# Table of Fermi velocity, mean nearest-neighbour distance and density for crystals of space group Fd-3m

We calculate the Fermi velocity, mean nearest-neighbour distance and density of 8 crystals of space group Fd-3m with r2SCAN, using the unnamed code, and collect the results in the table below. The mean atomic mass is not a result of the calculations. It follows directly from the formula.

| crystal | mean Fermi velocity (×10⁵ m/s) | mean atomic mass (u) | mean nearest-neighbour distance (Å) | density (g/cm³) |
|---|---|---|---|---|
| NaPd | 5.103 | 64.7 | 2.8452 | 6.060 |
| NaIn | 7.111 | 68.9 | 3.1727 | 4.654 |
| NaAu | 7.277 | 110.0 | 2.9480 | 9.260 |
| MgAl | 10.456 | 25.6 | 2.9030 | 2.261 |
| LiZn | 10.663 | 36.2 | 2.6405 | 4.237 |
| LiCd | 10.865 | 59.7 | 2.8894 | 5.337 |
| InCd | 12.046 | 113.6 | 3.1741 | 7.664 |
| ZnAl | 13.607 | 46.2 | 2.7387 | 4.850 |

If you sort by Fermi velocity, the mean nearest-neighbour distances come out with no clear pattern. The mean Fermi velocity is 6.497 ×10⁵ m/s for the 3 crystals that contain sodium and 11.527 ×10⁵ m/s for the rest. The Fermi velocity is highest for ZnAl, at 13.607 ×10⁵ m/s, and lowest for NaPd, at 5.103 ×10⁵ m/s.